Listed here are 12 crystals of space group R-3m with their minimum direct gaps. The values come from calculations with HSE06, run in VASP 6.6.1. The crystal structures had been relaxed with r2SCAN before these calculations. The mean atomic mass is not a calculated result. It follows from the chemical formula.

| crystal | mean atomic mass (u) | minimum direct gap (eV) |
|---|---|---|
| HfTi3O8 | 38 | 3.11 |
| B | 11 | 2.50 |
| LaTlSe2 | 125 | 2.75 |
| YTlSe2 | 113 | 2.62 |
| Al4C3 | 21 | 2.93 |
| ScTlSe2 | 102 | 2.01 |
| ScAl2CNO | 23 | 1.95 |
| MgO | 20 | 5.84 |
| NaCuI2 | 85 | 3.12 |
| ScAgF4 | 38 | 4.57 |
| AgGaS2 | 60 | 2.31 |
| Mg3Zn2O5 | 28 | 4.71 |

Across these crystals, minimum direct gaps and mean atomic masses vary without evident connection. Down one group of the periodic table, with only one element changed, the minimum direct gap rises at each step: ScTlSe2 2.01 eV, YTlSe2 2.62 eV, LaTlSe2 2.75 eV.

The 4 crystals that contain oxygen have a mean minimum direct gap of 3.90 eV. The others average 2.85 eV. In this set the minimum direct gap is largest for MgO (5.84 eV) and smallest for ScAl2CNO (1.95 eV).